The table below lists the mean nearest-neighbour distance and surface energy of 7 films with (110) faces, all calculated with PET-OMat-S in UPET 0.3.1.

```
crystal       crystal structure   film  mean nearest-neighbour distance (Å)  surface energy (J/m²)
CdTe(110)           zinc blende  4.7 Å                               2.7887                   0.16
InAgSe2(110)              I-42d  6.4 Å                               2.5845                   0.26
VW2Si6(110)                Immm  8.8 Å                               2.5467                   2.13
Fe3Co(110)                Fm-3m  4.0 Å                               2.3889                   2.42
Fe3Ni2(110)              I4/mmm  5.3 Å                               2.4687                   2.48
CoNi(110)                P4/mmm  5.2 Å                               2.4460                   2.54
TiN(110)              rock salt  8.9 Å                               2.0497                   2.65
```

If you sort by mean nearest-neighbour distance, you will see the surface energy fall as the mean nearest-neighbour distance rises for most of the crystals, though not for every one. An exception to watch for is Fe3Ni2(110). Its mean nearest-neighbour distance of 2.4687 Å is above the 2.3889 Å of Fe3Co(110), and still its surface energy (2.48 J/m²) is higher than that of Fe3Co(110) (2.42 J/m²). No crystal in the table has a surface energy above that of TiN(110) (2.65 J/m²) or below that of CdTe(110) (0.16 J/m²).